Table of change in volume per atom, maximum atomic spin moment and distance to the site's neighbours for point defects in crystals that contain aluminium

We ran PBE calculations in VASP 6.6.1 for 10 point defects in crystals that contain aluminium and report their change in volume per atom, maximum atomic spin moment and distance to the site's neighbours in the following table.

```json
[
  {"crystal": "DyAl2", "crystal structure": "cubic Laves", "defect": "25% Hg", "change in volume (%)": 6.53, "max. spin moment of an atom (μB)": 4.58, "mean distance to neighbours (Å)": 2.844},
  {"crystal": "TiAlCo2", "crystal structure": "P4/mmm", "defect": "25% Fe", "change in volume (%)": -0.03, "max. spin moment of an atom (μB)": 2.80, "mean distance to neighbours (Å)": 2.510},
  {"crystal": "Mn2Al5", "crystal structure": "P4/mbm", "defect": "25% Zn", "change in volume (%)": 3.00, "max. spin moment of an atom (μB)": 2.05, "mean distance to neighbours (Å)": 2.780},
  {"crystal": "Al3GaO6", "crystal structure": "R3", "defect": "8.33% Sn", "change in volume (%)": 4.11, "max. spin moment of an atom (μB)": 0.32, "mean distance to neighbours (Å)": 2.186},
  {"crystal": "Al5GaN6", "crystal structure": "P31m", "defect": "16.7% C", "change in volume (%)": 3.12, "max. spin moment of an atom (μB)": 0.27, "mean distance to neighbours (Å)": 1.983},
  {"crystal": "AlGaO3", "crystal structure": "C2/m", "defect": "25% Zn", "change in volume (%)": 2.77, "max. spin moment of an atom (μB)": 0.18, "mean distance to neighbours (Å)": 1.936},
  {"crystal": "GaAlN2", "crystal structure": "P3m1", "defect": "Cd-doped, cell of 36 atoms", "change in volume (%)": 2.08, "max. spin moment of an atom (μB)": 0.13, "mean distance to neighbours (Å)": 2.191},
  {"crystal": "Al2SiO5", "crystal structure": "Pnma", "defect": "Zn-doped, cell of 32 atoms", "change in volume (%)": 2.64, "max. spin moment of an atom (μB)": 0.12, "mean distance to neighbours (Å)": 2.070},
  {"crystal": "ScAlN2", "crystal structure": "P3m1", "defect": "Mg-doped, cell of 36 atoms", "change in volume (%)": -0.48, "max. spin moment of an atom (μB)": 0.08, "mean distance to neighbours (Å)": 2.067},
  {"crystal": "TiAl4Cu", "crystal structure": "P4/nmm", "defect": "V-doped, cell of 24 atoms", "change in volume (%)": -1.42, "max. spin moment of an atom (μB)": 0.01, "mean distance to neighbours (Å)": 2.645}
]
```

At the top of the range in maximum atomic spin moment sits DyAl2 with 25% Hg with 4.58 μB, and at the bottom V-doped TiAl4Cu with 0.01 μB. As a rule, the maximum atomic spin moment tends to be larger where the change in volume per atom is larger. Compare Al5GaN6 with 16.7% C and TiAlCo2 with 25% Fe: Al5GaN6 with 16.7% C has a larger change in volume per atom, 3.12 % against -0.03 %, and still its maximum atomic spin moment of 0.27 μB is smaller than the 2.80 μB of TiAlCo2 with 25% Fe. The mean maximum atomic spin moment is 0.23 μB among the 4 crystals that contain gallium and 1.61 μB among all others.